Mean nearest-neighbour distance and density of states near the Fermi level of films that contain nickel

Below are the mean nearest-neighbour distance and density of states near the Fermi level for 14 films that contain nickel. All values were calculated with LDA using CP2K.

| crystal | crystal structure | film | mean nearest-neighbour distance (Å) | DOS within 0.2 eV of the Fermi level (states/eV per atom) |
|---|---|---|---|---|
| Ni3Ge(111) | Cu3Au type | 8.1 Å | 2.43 | 1.219 |
| NiSb2(010) | Pnnm | 6.3 Å | 2.49 | 0.918 |
| TlNi2S2(101) | I4/mmm | 10.7 Å | 2.30 | 0.859 |
| ZrNiSi2(100) | Pmn2_1 | 7.7 Å | 2.38 | 0.328 |
| In2Ni3Bi2(001) | C2/m | 5.1 Å | 2.50 | 0.581 |
| NiAs2(111) | – | 10 Å, As at the surface | 2.45 | 0.390 |
| NiGe(11-20) | R-3m | 8.4 Å | 2.35 | 0.570 |
| Al4Ni3(001) | C2/m | 9.1 Å | 2.35 | 0.533 |
| Ni3Sn2Bi2(001) | C2/m | 15.6 Å | 2.56 | 0.517 |
| Al5Ni2(110) | – | 10 Å, Ni at the surface | 2.37 | 0.487 |
| LaNi2P2(100) | I4/mmm | 8.0 Å | 2.32 | 0.651 |
| NiSn(010) | Pnma | 9.5 Å | 2.47 | 0.535 |
| Al2Ni3Si(110) | – | 12 Å, Si at the surface | 2.39 | 0.402 |
| NiS(11-20) | R3m | 4.7 Å | 2.17 | 0.716 |

The mean nearest-neighbour distance and the density of states near the Fermi level show no clear relation in this table.